### Formation energy, density and mean nearest-neighbour distance of crystals of space group C222_1, computed values

Listed here are 19 crystals of space group C222_1 together with their formation energy, density and mean nearest-neighbour distance, which were computed with MACE-MPA-0 using MACE 0.3.16. The mean atomic mass listed in the table is not a result of the calculations but follows directly from the chemical formula.

```
crystal     formation energy (eV/atom)  density (g/cm³)  mean nearest-neighbour distance (Å)  mean atomic mass (u)
Lu3TaO7                         -3.632             9.61                               2.0798                  74.4
GePb3C2                          1.093             8.75                               2.4016                 119.7
Y3TaO7                          -3.564             6.17                               2.1110                  50.9
Cd2HgTe3                        -0.391             6.07                               2.8792                 134.7
GaIn2Sb3                        -0.132             5.44                               2.7496                 110.8
Ga2InSb3                        -0.143             5.39                               2.7168                 103.3
Ga3Sb2P                         -0.228             5.09                               2.4877                  80.6
Na2HgSiO4                       -1.943             4.65                               1.8890                  42.3
GaIn2P3                         -0.286             4.40                               2.4693                  65.4
Ga2InP3                         -0.347             4.22                               2.4286                  57.9
Si3GeC2                          0.168             3.72                               1.9995                  30.2
AlGa2P3                         -0.496             3.44                               2.3817                  43.2
NaLiAl2Se4                      -1.039             3.19                               2.4717                  50.0
Na2ZnSiO4                       -2.272             3.17                               1.8579                  25.4
CO2                             -0.927             2.93                               1.3998                  14.7
NaLiAl2O4                       -2.777             2.55                               1.8682                  18.5
SiO2                            -2.981             2.10                               1.6203                  20.0
AlPO4                           -2.837             2.10                               1.5728                  20.3
NaLiAl2S4                       -1.224             1.97                               2.3356                  26.5
```

There is a general tendency for the mean atomic mass to be higher in crystals whose density is higher. Y3TaO7 and Ga3Sb2P go against this: Y3TaO7 has the higher density of the two (6.17 g/cm³ against 5.09 g/cm³), yet its mean atomic mass is lower (50.9 u against 80.6 u). Because density is mean atomic mass divided by volume per atom, the heavier atoms of Ga3Sb2P are more than offset by its larger volume per atom, 26.308 Å³ against 13.698 Å³ for Y3TaO7, making Ga3Sb2P the less dense of the two. A further exception concerns CO2 and NaLiAl2S4: CO2 has the higher density of the two, 2.93 g/cm³ against 1.97 g/cm³, yet its mean atomic mass is lower than that of NaLiAl2S4, with 14.7 u compared with 26.5 u. The atoms of NaLiAl2S4 take up more room than those of CO2, 22.333 Å³ per atom compared with 8.320 Å³, and this is why NaLiAl2S4 is the less dense crystal although its atoms are heavier. Density is simply mean atomic mass divided by volume per atom.